Here you find 10 sulfur vacancies in crystals that contain sulfur with their maximum shift of a host atom and gap between filled and empty levels, each calculated with PBEsol in VASP.

| crystal | crystal structure | defect | max. shift of a host atom (Å) | gap between filled and empty levels (eV) |
|---|---|---|---|---|
| CdS | P6_3mc | S vacancy (site 1 of 2), cell of 31 atoms | 0.7 | 1.24 |
| MgZn3HgS5 | R3m | S vacancy (next to 4 Zn), cell of 29 atoms | 0.6 | 1.13 |
| Be3CdSeS3 | P3m1 | S vacancy (site 3 of 3), cell of 31 atoms | 0.2 | 0.85 |
| SnBiSbS4 | – | S vacancy (next to 3 Bi), sheet, cell of 27 atoms | 0.1 | 0.22 |
| Rb2S | Pnma | S vacancy, cell of 23 atoms | 0.2 | 0.55 |
| Zn2CdHgS4 | P3m1 | S vacancy (next to 4 Zn), cell of 31 atoms | 0.6 | 1.03 |
| Li3BS3 | Pnma | S vacancy (site 1 of 2), cell of 27 atoms | 0.4 | 1.65 |
| GeSnSeS | R3m | S vacancy, cell of 27 atoms | 0.2 | 0.00 |
| ZnS | P6_3mc | S vacancy (site 2 of 2), −1.5% biaxial strain in the (0001) plane, cell of 31 atoms | 0.5 | 1.66 |
| NiS | P4_2/mmc | S vacancy, cell of 31 atoms | 0.1 | 0.02 |

As the maximum shift of a host atom rises, the gap between filled and empty levels tends to rise too. Compare the S vacancy in Zn2CdHgS4 and the S vacancy in Li3BS3: the maximum shift of a host atom is 0.6 Å for the S vacancy in Zn2CdHgS4 and 0.4 Å for the S vacancy in Li3BS3, while the gap between filled and empty levels is 1.03 eV and 1.65 eV. So the S vacancy in Zn2CdHgS4 has the larger maximum shift of a host atom but a smaller gap between filled and empty levels.

The mean gap between filled and empty levels is 1.27 eV for the 3 crystals that contain zinc and 0.65 eV for the rest. The S vacancy in ZnS has the largest gap between filled and empty levels in the table, 1.66 eV, and the S vacancy in GeSnSeS has the smallest, 0.00 eV.